### Computed mean nearest-neighbour distance, longitudinal speed of sound, density and transverse speed of sound in crystals that contain tungsten

The following 9 crystals that contain tungsten are listed with their mean nearest-neighbour distance, longitudinal speed of sound, density and transverse speed of sound, as calculated with PBE in the unnamed program.

\begin{tabular}{lrrrr}
\hline
crystal & mean nearest-neighbour distance (Å) & longitudinal speed of sound (km/s) & density (g/cm³) & transverse speed of sound (km/s) \\
\hline
CrW2O9 (Cmmm) & 1.863 & 7.6 & 5.365 & 4.468 \\
W2MoN3 (Cm) & 2.166 & 6.5 & 13.591 & 3.426 \\
Cs2WCl6 (Fm-3m) & 2.692 & 1.9 & 3.726 & 1.055 \\
WMo3N4 (C2/m) & 2.174 & 7.8 & 10.846 & 4.571 \\
HfWO4 (P-1) & 2.058 & 5.9 & 10.523 & 3.100 \\
WSi3C4 (P3m1) & 1.913 & 8.4 & 5.895 & 4.983 \\
WPb2 (P6\_422) & 2.994 & 3.0 & 14.544 & 1.448 \\
NbWMo2 (Heusler) & 2.769 & 5.8 & 11.904 & 3.048 \\
HfWSi2 (P-6m2) & 2.618 & 4.9 & 10.564 & 2.673 \\
\hline
\end{tabular}

Among these crystals, the longitudinal speed of sound is highest for WSi3C4 and lowest for Cs2WCl6, at 8.4 km/s and 1.9 km/s respectively. Sorted by transverse speed of sound, the crystals stand in exactly the same order as when sorted by longitudinal speed of sound.

Volumes from PBE are usually a little larger than measured ones, which makes the densities slightly too low.